Crystals that contain titanium: mean nearest-neighbour distance, minimum direct gap and density

For 14 crystals that contain titanium, the mean nearest-neighbour distance, minimum direct gap and density were computed at the WC level with GPAW. The results are collected in the table.

| crystal | structure | mean nearest-neighbour distance (Å) | minimum direct gap (eV) | density (g/cm³) |
|---|---|---|---|---|
| BaTiO3 | R3m | 2.07 | 2.552 | 6.05 |
| Sr2ZrTiO6 | Fm-3m | 2.14 | 2.442 | 5.29 |
| TiSF2 | P4/mmm | 2.03 | 0.194 | 2.81 |
| TiCoSb | half-Heusler | 2.52 | 1.803 | 7.68 |
| PbTiO3 | P4mm | 2.00 | 2.180 | 7.98 |
| Sr2TiSnO6 | Fm-3m | 2.13 | 3.190 | 5.78 |
| K2TiCl6 | Fm-3m | 2.58 | 2.072 | 2.43 |
| Ti2SnPbO6 | P4mm | 1.97 | 2.112 | 6.64 |
| TiInAu | half-Heusler | 2.71 | 0.759 | 9.75 |
| BaTiF6 | R-3m | 1.98 | 4.636 | 4.41 |
| BaTiO3 | Amm2 | 2.08 | 2.397 | 6.06 |
| TiC | zinc blende | 2.03 | 0.368 | 3.86 |
| Sr2ZrTiO6 | P4mm | 2.10 | 2.289 | 5.23 |
| BaTiO3 | P4mm | 2.09 | 2.179 | 6.07 |

The values in the table give no indication of a clear link between the density and the mean nearest-neighbour distance. Among the crystals listed, TiInAu has the highest density, at 9.75 g/cm³, and K2TiCl6 the lowest, at 2.43 g/cm³.